The values of mean nearest-neighbour distance and surface energy below were calculated, not measured. They cover 8 films that contain lithium and were obtained with PET-OMat-S in UPET.

```
crystal,crystal structure,film,mean nearest-neighbour distance (Å),surface energy (J/m²)
LiNbO2(11-20),P6_3/mmc,7.3 Å,2.00,1.96
BaLi4N2(110),I4_1/amd,6.8 Å,2.02,1.06
LiZnFe2As2(110),Pmma,7.7 Å,2.41,1.05
LiCrSeS(11-20),R3m,5.4 Å,2.37,0.83
Li3PS4(100),I-42m,11.2 Å,2.17,0.44
LiPb(110),CsCl type,12.4 Å,3.07,0.44
LiCoAs(001),P4/nmm,12.1 Å,2.46,0.29
LiCl(001),rock salt,10.3 Å,2.49,0.12
```

LiNbO2(11-20) has the highest surface energy in the table, at 1.96 J/m². LiCl(001) has the lowest, at 0.12 J/m². Crystals with a higher surface energy mostly have a smaller mean nearest-neighbour distance. The tendency does not hold for LiZnFe2As2(110) and Li3PS4(100). LiZnFe2As2(110) has a higher surface energy (1.05 J/m² vs. 0.44 J/m²). Its mean nearest-neighbour distance is nonetheless larger (2.41 Å vs. 2.17 Å).